None of the values below were measured. The change in volume per atom and distance to the site's neighbours of these 10 point defects in crystals that contain lead were calculated with LDA in SIESTA 5.4.2.

\begin{tabular}{lrrrr}
\hline
crystal & crystal structure & defect & change in volume (\%) & mean distance to neighbours (Å) \\
\hline
Cd4PbSe5 & Imm2 & 12.5\% Al & -4.6 & 2.4041 \\
Pb5Se2S3 & R-3m & 5\% Ag & -2.1 & 2.8043 \\
Pb5SeS4 & Immm & 25\% P & -1.9 & 2.8904 \\
Li2HfPbSe4 & Pmm2 & Bi-doped, cell of 32 atoms & -1.0 & 2.7936 \\
MgPbSeS & R3m & 14.3\% Cl & -0.5 & 2.9148 \\
SnPb3Se4 & Pm-3m & 12.5\% Cl & 0.4 & 3.0611 \\
PbGeO3 & cubic perovskite & 25\% Ga & 1.0 & 2.6382 \\
CdPbI4 & P3m1 & In-doped, cell of 24 atoms & 1.1 & 3.0995 \\
Pb4Se3S & Pmm2 & 8.33\% I & 1.6 & 3.2525 \\
BaFe2PbO6 & P4/mmm & 16.7\% F & 3.2 & 2.1502 \\
\hline
\end{tabular}

Knowing the distance to the site's neighbours of a crystal here says little about its change in volume per atom. Split the table in two. The 7 crystals that contain selenium average -1.2 % in change in volume per atom, the remainder 1.8 %.